# Calculated values of surface energy, ionisation energy and electron affinity for films that contain oxygen

This table collects our r2SCAN results for the surface energy, ionisation energy and electron affinity of 17 films that contain oxygen. We run all calculations in VASP 6.6.1.

| crystal | crystal structure | film | surface energy (J/m²) | ionisation energy (eV) | electron affinity (eV) |
|---|---|---|---|---|---|
| KLaTiO4(100) | P4/nmm | 5.7 Å | 1.0 | 4.44 | 1.7 |
| In2O3(001) | C2/m | 19.8 Å | 1.0 | 6.71 | 5.4 |
| PdAs2O6(11-20) | P-31m | 4.9 Å | 0.5 | 7.64 | 5.7 |
| MgO(001) | rock salt | 8.4 Å | 1.1 | 5.45 | 1.2 |
| NbAlO4(010) | Pbcn | 16.9 Å | 1.3 | 7.08 | 4.0 |
| Al2CO(11-20) | P-6m2 | 6.9 Å | 1.4 | 5.37 | 2.7 |
| ThAgPO(100) | P4/nmm | 9.9 Å | 1.5 | 3.21 | 3.1 |
| HfNbO4(100) | P-42_1m | 9.6 Å | 1.1 | 4.37 | 3.8 |
| SrBiIO2(100) | Cmcm | 8.8 Å | 0.9 | 5.75 | 4.4 |
| GeSnO4(010) | Cmmm | 13.3 Å | 1.3 | 7.75 | 6.2 |
| ZrO2(101) | P4_2/nmc | 14.7 Å | 1.2 | 7.05 | 2.9 |
| SnO2(0001) | P3_221 | 14.6 Å | 0.7 | 7.68 | 5.5 |
| CaLaAlO4(100) | I4mm | 3.7 Å | 1.2 | 4.77 | 1.2 |
| TaAlO4(100) | C2/m | 17.4 Å | 1.7 | 7.86 | 3.6 |
| Ge2N2O(110) | Cmc2_1 | 14.8 Å | 1.5 | 6.82 | 4.2 |
| ScTaO4(010) | P-1 | 15.3 Å | 2.1 | 3.77 | 0.8 |
| CsO(010) | Immm | 9.5 Å | 0.2 | 2.41 | 0.8 |

The ionisation energy tends to rise with the electron affinity: where the electron affinity is larger, the ionisation energy is mostly higher too. In2O3(001) and TaAlO4(100) go against this tendency: In2O3(001) has the larger electron affinity (5.4 eV against 3.6 eV), yet its ionisation energy is lower, 6.71 eV against 7.86 eV.